Here we compare formation energy, lattice parameter a and density of states near the Fermi level for 8 crystals of space group P4/mbm. The values come from calculations with PBEsol, run in SIESTA 5.4.2.

```
crystal,formation energy (eV/atom),a (Å),DOS within 0.2 eV of the Fermi level (states/eV per atom)
TiTa2Si2,-0.7560,6.614,0.28
TiNb2Si2,-0.8333,6.650,0.27
Zr2WSi2,-0.8137,6.678,0.34
Zr2TaSi2,-0.9139,6.831,0.41
Lu2Pd2Si,-0.7976,7.164,0.48
Lu2Pd2Sn,-0.9377,7.546,0.51
La2CdRh2,-0.5770,7.596,0.74
Lu2Pd2Pb,-0.8258,7.689,0.53
```

As a rule, a higher density of states near the Fermi level goes with a larger lattice parameter a. Some crystals may not follow it. Take TiTa2Si2 and TiNb2Si2. TiTa2Si2 has the higher density of states near the Fermi level, 0.28 states/eV per atom against 0.27 states/eV per atom. But its lattice parameter a is smaller, 6.614 Å against 6.650 Å. Group the crystals by whether they contain silicon. There are 5 that do, with a mean density of states near the Fermi level of 0.36 states/eV per atom. The others have a mean of 0.59 states/eV per atom.